Calculations with PET-OMat-S, carried out in UPET 0.3.1, yielded the distance to the site's neighbours and change in volume per atom of the 14 hafnium-doped crystals shown in the table.

\begin{tabular}{lrrrr}
\hline
crystal & crystal structure & defect & mean distance to neighbours (Å) & change in volume (\%) \\
\hline
SrAgBiSe3 & P2\_1/m & Hf-doped, cell of 24 atoms & 2.743 & -2.97 \\
ZrCo2Si2 & I4/mmm & Hf-doped, cell of 25 atoms & 2.972 & -0.32 \\
Sc2Se3 & R-3 & Hf-doped, cell of 40 atoms & 2.694 & -0.22 \\
ZrN & I4/mmm & Hf-doped, −0.75\% biaxial strain in the (001) plane, cell of 32 atoms & 2.248 & -0.12 \\
TaNb3N4 & P-6m2 & Hf-doped, cell of 32 atoms & 2.258 & 0.47 \\
Nb3Pt & Pm-3n & Hf-doped, cell of 32 atoms & 3.042 & 0.47 \\
ScTaO4 & Pc & Hf-doped, cell of 24 atoms & 2.149 & 0.52 \\
TaB2 & P6/mmm & Hf-doped, cell of 24 atoms & 2.455 & 0.78 \\
TaCo2 & cubic Laves & Hf-doped, cell of 24 atoms & 2.845 & 0.82 \\
TiNbCo4 & F-43m & Hf-doped, cell of 24 atoms & 2.832 & 0.85 \\
TiNbGe4 & Amm2 & Hf-doped, cell of 30 atoms & 2.840 & 1.12 \\
TiMoN2 & P-3m1 & Hf-doped, cell of 36 atoms & 2.182 & 1.37 \\
TiAl4W & I-4m2 & Hf-doped, cell of 24 atoms & 2.857 & 1.39 \\
Ge3N4 & I-43d & Hf-doped, cell of 28 atoms & 2.033 & 2.70 \\
\hline
\end{tabular}

The distance to the site's neighbours shows no clear dependence on the change in volume per atom among these crystals. With 3.042 Å, the distance to the site's neighbours of Hf-doped Nb3Pt is the largest in the table. That of Hf-doped Ge3N4, 2.033 Å, is the smallest.